**Table: minimum direct gap and formation energy of crystals of space group R3m**

The following 10 crystals of space group R3m were calculated with PBEsol in VASP. The table gives their minimum direct gap and formation energy. Whether each of these crystals can actually be made is not shown by such calculations, and some exist only on paper.

| crystal | minimum direct gap (eV) | formation energy (eV/atom) |
|---|---|---|
| ZnAlGaO4 | 1.885 | −2.1351 |
| ScInPN | 0.684 | −0.6524 |
| BaSr2TiMoO8 | 2.927 | −2.8562 |
| ZrSi3O8 | 4.617 | −2.9132 |
| Zn3BeCd3Se7 | 0.792 | −0.5827 |
| HgPbAsBr | 1.099 | −0.1516 |
| Si5Ge9 | 0.548 | 0.0148 |
| ScGe3H3O6 | 2.157 | −1.4257 |
| Mg2Cd5S7 | 1.329 | −0.8441 |
| LuAlO3 | 3.705 | −3.3071 |

At 0.0148 eV/atom, the formation energy of Si5Ge9 is the highest in the set. The formation energy of LuAlO3, −3.3071 eV/atom, is the lowest. As a rule, the minimum direct gap falls as the formation energy rises, although individual crystals deviate. HgPbAsBr is an exception to this: its formation energy is higher than that of ScInPN (−0.1516 eV/atom against −0.6524 eV/atom), yet its minimum direct gap is larger (1.099 eV against 0.684 eV).